Calculated values of the defect formation energy and density of states near the Fermi level are reported here for 10 point defects in crystals that contain arsenic. All calculations were carried out in Quantum ESPRESSO at the PBEsol level.

```
crystal      crystal structure                                                                  defect  defect formation energy (eV)  DOS within 0.4 eV of the Fermi level (states/eV per atom)
AlGa3As2N2                Cmm2                                      N-on-As antisite, cell of 32 atoms                          -1.0                                                       0.11
AlGaAsN                   P3m1                       Al-on-Ga antisite (4-fold site), cell of 32 atoms                          -1.4                                                       0.11
Al4Ga2As3N3               P3m1                       As-on-N antisite (next to 4 Al), cell of 36 atoms                           1.0                                                       0.13
Ga6AsP2N3                   Cm                              Ga vacancy (site 5 of 6), cell of 23 atoms                           2.7                                                       0.13
GaBAsP                    P3m1                                      As-on-B antisite, cell of 36 atoms                           0.7                                                       0.14
Li2Mg3As2Se             P4/mmm                                            Se vacancy, cell of 31 atoms                           3.2                                                       0.22
Zn4HgAs3                P4/mmm                                     As-on-Hg antisite, cell of 32 atoms                           1.1                                                       0.24
TaAs                   WC type                                            As vacancy, cell of 35 atoms                           4.3                                                       0.27
ScAlInAs3                 P3m1             Al-on-As antisite (next to 3 In and 3 Sc), cell of 24 atoms                           2.0                                                       0.35
CaHfAs2                   R-3m  Hf vacancy, −0.5% biaxial strain in the (0001) plane, cell of 27 atoms                           5.6                                                       0.38
```

The mean density of states near the Fermi level is 0.12 states/eV per atom for the 5 crystals that contain gallium and 0.29 states/eV per atom for all others. Crystals with a higher defect formation energy tend to have a higher density of states near the Fermi level as well. Against the trend, a higher defect formation energy is found for the Ga vacancy in Ga6AsP2N3 than for the As-on-Hg antisite in Zn4HgAs3 (2.7 eV and 1.1 eV), whereas the density of states near the Fermi level of the Ga vacancy in Ga6AsP2N3 is lower: 0.13 states/eV per atom, compared with 0.24 states/eV per atom.

The energies listed are those of neutral defects, with the atoms added or removed taken from or given to the pure elements.